I calculated the lattice parameter a and density of 9 crystals of space group P-6m2 that contain tellurium with r2SCAN+rVV10, using VASP 6.6.1, and the table lists the results. The column of mean atomic mass needs no calculation, since the formula fixes it.

| crystal | a (Å) | mean atomic mass (u) | density (g/cm³) |
|---|---|---|---|
| MgSnTeSe | 4.485 | 87.40 | 4.1 |
| CdSnTe2 | 4.465 | 121.58 | 5.0 |
| InTe | 4.317 | 121.21 | 5.6 |
| GaInTe2 | 4.187 | 109.94 | 5.5 |
| NbReTe4 | 3.674 | 131.59 | 8.2 |
| PtMoTe4 | 3.666 | 133.57 | 8.5 |
| TaMoTe4 | 3.620 | 131.22 | 8.2 |
| ReMoTe4 | 3.594 | 132.09 | 8.4 |
| HfMoTe2S2 | 3.320 | 98.96 | 7.3 |

The lattice parameter a ranges from 3.320 Å for HfMoTe2S2 to 4.485 Å for MgSnTeSe. I see a general tendency for the lattice parameter a to be smaller in crystals whose density is higher. Compare PtMoTe4 and HfMoTe2S2. Although the density of PtMoTe4 (8.5 g/cm³) is higher than that of HfMoTe2S2 (7.3 g/cm³), the lattice parameter a of PtMoTe4 (3.666 Å) is larger than that of HfMoTe2S2 (3.320 Å). Averaged over the 4 crystals that contain molybdenum, the lattice parameter a comes to 3.550 Å, against 4.226 Å for the rest.